**Volume per atom, basal-plane product of resistivity and mean free path and density across crystals of space group P4/nmm**

We now look at 15 crystals of space group P4/nmm. Their volume per atom, basal-plane product of resistivity and mean free path and density, as given below, come from r2SCAN calculations carried out in the unnamed code. The mean atomic mass follows from the formula and does not depend on the calculations.

```json
[
  {"crystal": "TiTaCu", "volume per atom (Å³)": 15.5, "basal-plane product of resistivity and mean free path (×10⁻¹⁶ Ω m²)": 6.1, "density (g/cm³)": 10.5, "mean atomic mass (u)": 97.5},
  {"crystal": "NaSiSn", "volume per atom (Å³)": 26.5, "basal-plane product of resistivity and mean free path (×10⁻¹⁶ Ω m²)": 14.5, "density (g/cm³)": 3.5, "mean atomic mass (u)": 56.6},
  {"crystal": "TiGeSb", "volume per atom (Å³)": 18.8, "basal-plane product of resistivity and mean free path (×10⁻¹⁶ Ω m²)": 12.8, "density (g/cm³)": 7.1, "mean atomic mass (u)": 80.8},
  {"crystal": "NaAlSi", "volume per atom (Å³)": 20.6, "basal-plane product of resistivity and mean free path (×10⁻¹⁶ Ω m²)": 57.2, "density (g/cm³)": 2.1, "mean atomic mass (u)": 26.0},
  {"crystal": "NbWC", "volume per atom (Å³)": 13.1, "basal-plane product of resistivity and mean free path (×10⁻¹⁶ Ω m²)": 8.8, "density (g/cm³)": 12.2, "mean atomic mass (u)": 96.3},
  {"crystal": "CaGaO", "volume per atom (Å³)": 16.5, "basal-plane product of resistivity and mean free path (×10⁻¹⁶ Ω m²)": 10.6, "density (g/cm³)": 4.2, "mean atomic mass (u)": 41.9},
  {"crystal": "Nb2Pd", "volume per atom (Å³)": 17.0, "basal-plane product of resistivity and mean free path (×10⁻¹⁶ Ω m²)": 8.5, "density (g/cm³)": 9.5, "mean atomic mass (u)": 97.4},
  {"crystal": "NiRuGe", "volume per atom (Å³)": 13.1, "basal-plane product of resistivity and mean free path (×10⁻¹⁶ Ω m²)": 17.2, "density (g/cm³)": 9.8, "mean atomic mass (u)": 77.5},
  {"crystal": "NiIrGe", "volume per atom (Å³)": 13.2, "basal-plane product of resistivity and mean free path (×10⁻¹⁶ Ω m²)": 11.6, "density (g/cm³)": 13.6, "mean atomic mass (u)": 107.8},
  {"crystal": "AgPt", "volume per atom (Å³)": 16.1, "basal-plane product of resistivity and mean free path (×10⁻¹⁶ Ω m²)": 7.3, "density (g/cm³)": 15.6, "mean atomic mass (u)": 151.5},
  {"crystal": "BaMgGa", "volume per atom (Å³)": 30.6, "basal-plane product of resistivity and mean free path (×10⁻¹⁶ Ω m²)": 14.3, "density (g/cm³)": 4.2, "mean atomic mass (u)": 77.1},
  {"crystal": "HfTiGe", "volume per atom (Å³)": 18.3, "basal-plane product of resistivity and mean free path (×10⁻¹⁶ Ω m²)": 10.8, "density (g/cm³)": 9.1, "mean atomic mass (u)": 99.7},
  {"crystal": "NbMo", "volume per atom (Å³)": 16.7, "basal-plane product of resistivity and mean free path (×10⁻¹⁶ Ω m²)": 6.7, "density (g/cm³)": 9.4, "mean atomic mass (u)": 94.4},
  {"crystal": "MoSiGe", "volume per atom (Å³)": 14.2, "basal-plane product of resistivity and mean free path (×10⁻¹⁶ Ω m²)": 69.2, "density (g/cm³)": 7.7, "mean atomic mass (u)": 65.6},
  {"crystal": "TaW", "volume per atom (Å³)": 16.8, "basal-plane product of resistivity and mean free path (×10⁻¹⁶ Ω m²)": 7.0, "density (g/cm³)": 18.0, "mean atomic mass (u)": 182.4}
]
```

There is a general tendency for the mean atomic mass to be lower in crystals whose basal-plane product of resistivity and mean free path is larger. An exception appears with NiIrGe and NbMo. The mean atomic mass of NiIrGe is higher (107.8 u, against 94.4 u for NbMo), even though NiIrGe has the larger basal-plane product of resistivity and mean free path (11.6 ×10⁻¹⁶ Ω m², against 6.7 ×10⁻¹⁶ Ω m²). The 3 crystals that contain silicon have a mean basal-plane product of resistivity and mean free path of 47.0 ×10⁻¹⁶ Ω m², while the others have a mean of 10.1 ×10⁻¹⁶ Ω m².